Outward shift of the neighbours, maximum shift of a host atom and defect formation energy for a set of point defects in crystals that contain gallium

This table contains calculated values of outward shift of the neighbours, maximum shift of a host atom and defect formation energy for 9 point defects in crystals that contain gallium. All calculations were done in VASP using PBEsol.

| crystal | crystal structure | defect | mean outward shift of neighbours (Å) | max. shift of a host atom (Å) | defect formation energy (eV) |
|---|---|---|---|---|---|
| Al2GaB3N6 | Cm | B vacancy (site 2 of 3), cell of 35 atoms | 0.3 | 0.376 | 6.447 |
| AlGa5N6 | P31m | N vacancy (site 3 of 3), cell of 35 atoms | −0.1 | 0.082 | 4.369 |
| AlGa3AsP3 | R3m | Ga vacancy (site 2 of 3), cell of 31 atoms | −0.2 | 0.267 | 3.244 |
| Al2Ga2SbAs2P | Fmm2 | Ga vacancy, cell of 31 atoms | −0.3 | 0.626 | 3.123 |
| AlGaInSb3 | P3m1 | Sb vacancy (next to 3 Al and 1 Ga), cell of 23 atoms | −0.3 | 1.088 | 2.978 |
| AlGaIn2S6 | R3 | S vacancy (site 2 of 2), cell of 29 atoms | −0.1 | 1.256 | 1.914 |
| ScAl2GaN4 | Cm | Ga-on-Sc antisite, cell of 32 atoms | −0.1 | 0.095 | 1.861 |
| AlGa5As2N4 | P3m1 | As-on-N antisite (site 3 of 4), cell of 36 atoms | 0.3 | 0.361 | 1.365 |
| Ga2CuAgSe4 | I-4 | Cu vacancy, cell of 31 atoms | −0.1 | 0.148 | 0.538 |

With 6.447 eV, the B vacancy in Al2GaB3N6 has the highest defect formation energy in the table, while the Cu vacancy in Ga2CuAgSe4 has the lowest, 0.538 eV. The values show no clear connection between defect formation energy and outward shift of the neighbours.